# Crystals with the wurtzite structure: minimum direct gaps

This table gives calculated minimum direct gaps of 6 crystals with the wurtzite structure. The calculations were done with HSE06 in VASP. The calculations start from structures that had already been relaxed with PBEsol. The mean atomic mass is not a calculated result. It follows from the chemical formula.

```
crystal  mean atomic mass (u)  minimum direct gap (eV)
CuI                      95.2                    2.733
BeTe                     68.3                    3.544
GaN                      41.9                    3.235
CuF                      41.3                    2.377
ZnO                      40.7                    2.510
LiCl                     21.2                    7.338
```

LiCl has the largest minimum direct gap in the table (7.338 eV), and CuF has the smallest minimum direct gap (2.377 eV). Across these crystals, the mean atomic mass varies without a clear dependence on the minimum direct gap.